The electron affinity and ionisation energy of films with (11-20) faces from calculation

The following table gives 13 films with (11-20) faces together with their electron affinity and ionisation energy, as obtained from RPBE calculations run in SIESTA. The structures themselves come from an earlier relaxation with PBEsol, not from the method used for the properties.

```
crystal            crystal structure             film  electron affinity (eV)  ionisation energy (eV)
AlGaO3(11-20)                    R3c            4.9 Å                   4.490                    6.62
LaMg2TaO6(11-20)                 R-3            5.6 Å                   1.960                    5.65
AlIn3P4(11-20)                  P3m1            8.1 Å                   3.380                    5.28
Cd3Se2S(11-20)                 P-3m1            7.9 Å                   4.385                    5.18
AlIn2AsP2(11-20)                P3m1            6.1 Å                   4.504                    5.11
MgGeN2(11-20)                   P3m1            4.8 Å                   3.954                    4.86
Si3Sn(11-20)                     R3m  6.1 Å, H-capped                   3.172                    4.73
AlInSbP(11-20)                   R3m            6.3 Å                   4.582                    4.72
GeTe(11-20)                      R3m           10.4 Å                   3.859                    4.40
ScGaInN3(11-20)                 P3m1            6.3 Å                   4.080                    4.15
Li2AlAuAs2(11-20)                R3m            6.4 Å                   3.966                    4.02
Mg5TeS4(11-20)                  R-3m            5.7 Å                   3.783                    3.98
NaMoO2(11-20)                   R-3m            5.6 Å                   1.544                    1.62
```

At one end of the range is AlGaO3(11-20), whose ionisation energy is highest in the table at 6.62 eV, and at the other end is NaMoO2(11-20), whose ionisation energy is lowest, at 1.62 eV. If you compare the electron affinity with the ionisation energy crystal by crystal, no clear trend appears.